### Results for crystals that contain silicon: Poisson's ratio, transverse speed of sound and density

The table below lists Poisson's ratio, transverse speed of sound and density for 9 crystals that contain silicon, all calculated with r2SCAN in the unnamed plane-wave code.

| crystal | structure | Poisson's ratio | transverse speed of sound (km/s) | density (g/cm³) |
|---|---|---|---|---|
| Si3GeO8 | P2/m | 0.2212 | 6.47 | 4.832 |
| VWSi4 | Cmmm | 0.1718 | 4.89 | 7.370 |
| Si13Sn | R3 | 0.2160 | 4.84 | 2.731 |
| LiCo2Si | Heusler | 0.2142 | 4.60 | 6.418 |
| V2SiC | P4/mmm | 0.2861 | 4.42 | 5.061 |
| SiSn3C4 | P-43m | 0.2186 | 4.18 | 6.221 |
| NiSi | Pmmn | 0.3137 | 3.52 | 6.367 |
| V6SiSn | Pm-3 | 0.3731 | 2.77 | 6.751 |
| HfNbSi | P3m1 | 0.3340 | 2.36 | 8.701 |

As a rule, crystals with a higher transverse speed of sound here have a lower Poisson's ratio, though not every pair follows it. The tendency does not hold for Si3GeO8 and LiCo2Si. The transverse speed of sound is 6.47 km/s for Si3GeO8 and 4.60 km/s for LiCo2Si, while the Poisson's ratio is 0.2212 and 0.2142 respectively, so the Poisson's ratio of Si3GeO8 is higher. For the Poisson's ratio, the extremes are V6SiSn (0.3731) and VWSi4 (0.1718).